### Crystals that contain tellurium: elastic constant C11 and bulk modulus

This table gives calculated values of the elastic constant C11 and bulk modulus for 12 crystals that contain tellurium. The calculations used PET-MAD-S 1.6 as implemented in UPET.

| crystal | C11 (GPa) | bulk modulus (GPa) |
|---|---|---|
| Hg3PtTeSe3 (P4/mmm) | 106.0 | 65.46 |
| Na2V3TeS6 (P-62m) | 151.8 | 64.77 |
| Zn3TeSe2 (P3m1) | 92.8 | 55.37 |
| AlGaCu2Te4 (I-4) | 70.6 | 51.70 |
| ZnBe3Hg2Te6 (P3m1) | 73.4 | 46.82 |
| ZnHg2Te2S (P3m1) | 58.8 | 45.00 |
| Hg2TeS (P3m1) | 60.3 | 43.18 |
| MgPb3Te2Se2 (R3m) | 67.7 | 43.16 |
| ZnHg2Te3 (I-4m2) | 66.2 | 41.96 |
| Mg4Hg2Te3Se3 (P3m1) | 61.5 | 41.69 |
| SnPb6Te7 (R-3m) | 65.0 | 38.41 |
| Cs2Te (P6_3/mmc) | 29.6 | 15.30 |

- On the whole, the elastic constant C11 and the bulk modulus rise together: where the elastic constant C11 is higher, the bulk modulus is mostly higher too.
- One counterexample is ZnHg2Te3, whose elastic constant C11 of 66.2 GPa is higher than that of ZnHg2Te2S (58.8 GPa), although its bulk modulus, 41.96 GPa, is lower than the 45.00 GPa of ZnHg2Te2S.
- Among these crystals, the elastic constant C11 is highest for Na2V3TeS6 and lowest for Cs2Te, at 151.8 GPa and 29.6 GPa respectively.